A table of change in volume per atom, distance to the site's neighbours and density of states near the Fermi level for point defects in crystals that contain indium

The table below lists the change in volume per atom, distance to the site's neighbours and density of states near the Fermi level of 12 point defects in crystals that contain indium, all calculated with r2SCAN in VASP 6.6.1.

```
crystal    crystal structure                      defect  change in volume (%)  mean distance to neighbours (Å)  DOS within 0.4 eV of the Fermi level (states/eV per atom)
InAuPd2Sn               P3m1  Cd-doped, cell of 30 atoms                  1.74                             2.92                                                      0.356
InAg3                   C2/m                    16.7% Pb                  1.58                             3.12                                                      0.272
InPd5P                P4/mmm   S-doped, cell of 28 atoms                  0.43                             2.45                                                      0.247
In2PN                    R3m   C-doped, cell of 28 atoms                 -0.11                             2.24                                                      0.130
AlInCu                  Ima2                    12.5% Zn                 -0.12                             2.79                                                      0.341
InAgSe2                 P3m1   P-doped, cell of 36 atoms                 -0.94                             2.39                                                      0.179
MgZrInC                P-6m2   O-doped, cell of 32 atoms                 -1.02                             2.34                                                      0.266
In                       hcp                    6.25% Cd                 -1.11                             3.31                                                      0.415
In3Sb2P                 P3m1   S-doped, cell of 24 atoms                 -1.30                             2.69                                                      0.119
Mg5In                  P-62m  Si-doped, cell of 36 atoms                 -1.34                             3.09                                                      0.373
In2TeSe                 R-3m                     14.3% P                 -1.60                             2.81                                                      0.425
RbIn6Au4               P-6m2                      25% Cu                 -3.00                             2.84                                                      0.320
```

Where the distance to the site's neighbours is larger, the density of states near the Fermi level tends to be higher too. Compare InAg3 with 16.7% Pb with In2TeSe with 14.3% P. The distance to the site's neighbours is larger for InAg3 with 16.7% Pb, 3.12 Å against 2.81 Å, and still the density of states near the Fermi level of InAg3 with 16.7% Pb is lower: 0.272 states/eV per atom against 0.425 states/eV per atom. Between S-doped In3Sb2P, at 0.119 states/eV per atom, and In2TeSe with 14.3% P, at 0.425 states/eV per atom, lie the densities of states near the Fermi level of all the other crystals. On average, the density of states near the Fermi level comes to 0.165 states/eV per atom for the 3 crystals that contain phosphorus and to 0.327 states/eV per atom for the rest.